The following table summarises distance to the site's neighbours, change in volume per atom and substitution energy for 9 point defects in crystals that contain oxygen. The values were computed in SevenNet at the SevenNet-l3i5 level.

| crystal | crystal structure | defect | mean distance to neighbours (Å) | change in volume (%) | substitution energy (eV) |
|---|---|---|---|---|---|
| La3YO6 | P3m1 | As-doped, cell of 30 atoms | 2.81 | 7.2 | 5.40 |
| HfPbO3 | Pbam | Sb-doped, cell of 40 atoms | 2.30 | 0.6 | 1.07 |
| Ta2Cd2O7 | Fd-3m | Li-doped, cell of 44 atoms | 2.12 | 0.6 | −0.08 |
| Ba2IrO4 | I4/mmm | Se-doped, cell of 35 atoms | 2.46 | 3.8 | 2.50 |
| Mg3ZnO4 | C2/m | Ga-doped, cell of 32 atoms | 2.17 | 1.5 | 1.30 |
| Ag2O | Pn-3m | F-doped, cell of 24 atoms | 2.22 | 2.2 | −0.36 |
| SiSn3O8 | Cmmm | N-doped, cell of 24 atoms | 2.00 | 1.0 | 4.62 |
| Ga3InO6 | Cm | P-doped, cell of 30 atoms | 2.28 | 5.0 | 4.40 |
| LaHO | P4/nmm | Cl-doped, cell of 24 atoms | 2.87 | 6.2 | 2.63 |

For Cl-doped LaHO, a distance to the site's neighbours of 2.87 Å is obtained, the largest in the table. The smallest, 2.00 Å, is obtained for N-doped SiSn3O8. The change in volume per atom and the distance to the site's neighbours tend to rise together, with a larger change in volume per atom usually accompanied by a larger distance to the site's neighbours. An exception is seen for Ga-doped Mg3ZnO4 and Sb-doped HfPbO3: Ga-doped Mg3ZnO4 has the larger change in volume per atom of the two (1.5 % against 0.6 %), yet its distance to the site's neighbours is smaller (2.17 Å against 2.30 Å). The defects considered are neutral, and the energies refer to atoms exchanged with the pure elements.